The 10 point defects in crystals that contain titanium in the table come with their gap between filled and empty levels, outward shift of the neighbours and defect formation energy. These are PBEsol results from Quantum ESPRESSO 7.5.

| crystal | crystal structure | defect | gap between filled and empty levels (eV) | mean outward shift of neighbours (Å) | defect formation energy (eV) |
|---|---|---|---|---|---|
| ZrTi2GeO8 | Pm | O vacancy (site 7 of 8), cell of 23 atoms | 0.532 | -0.095 | 6.1 |
| TiSi3O8 | Cmmm | O vacancy (site 1 of 3), cell of 23 atoms | 0.778 | -0.061 | 5.8 |
| Ti3Al | P6_3/mmc | Ti vacancy, cell of 23 atoms | 0.000 | -0.020 | 2.1 |
| TiAlIrRu | Cmm2 | Ir-on-Ti antisite, +3.6% biaxial strain in the (110) plane, cell of 32 atoms | 0.000 | -0.002 | 2.4 |
| ZrTi2Pb3O9 | Cm | Zr-on-Ti antisite (5-fold site), cell of 30 atoms | 2.157 | 0.105 | -0.6 |
| TiSiO4 | Cmmm | Ti-on-Si antisite, cell of 24 atoms | 1.355 | 0.116 | -0.8 |
| SrTiSeO2 | P4mm | Se vacancy, cell of 29 atoms | 0.000 | 0.123 | 3.1 |
| Zr2HfTiO8 | Pm | Zr vacancy (site 1 of 2), cell of 23 atoms | 2.715 | 0.228 | 14.1 |
| TiO2 | I4_1/amd | O vacancy, cell of 29 atoms | 0.000 | 0.239 | 5.0 |
| TiSi5C6 | P3m1 | Si-on-C antisite (site 4 of 6), cell of 48 atoms | 0.000 | 0.239 | 4.0 |

Knowing the outward shift of the neighbours tells little about the gap between filled and empty levels here.